Calculations with PBE in VASP 6.6.1 provided the density and lattice parameter a of 6 crystals of space group Im-3m that contain molybdenum, which are presented in the following table. The column for mean atomic mass is derived from the chemical formulae rather than from the calculations.

```
crystal  density (g/cm³)  mean atomic mass (u)  a (Å)
MoH4                 4.5                 20.00  4.188
MoSi3                4.5                 45.05  5.114
Cu4Mo                6.5                 70.03  5.639
Mo3H                 8.0                 72.21  4.926
Mo3Si                7.7                 78.98  5.150
Ta4Mo               12.5                163.95  6.021
```

Of all entries, Ta4Mo has the largest lattice parameter a and MoH4 the smallest lattice parameter a, at 6.021 Å and 4.188 Å respectively. For most pairs of crystals in the table, the one with the larger lattice parameter a also has the higher mean atomic mass. One departure from the trend concerns MoSi3 and Mo3H. With 5.114 Å against 4.926 Å, MoSi3 has the larger lattice parameter a, but its mean atomic mass (45.05 u) is lower than that of Mo3H (72.21 u).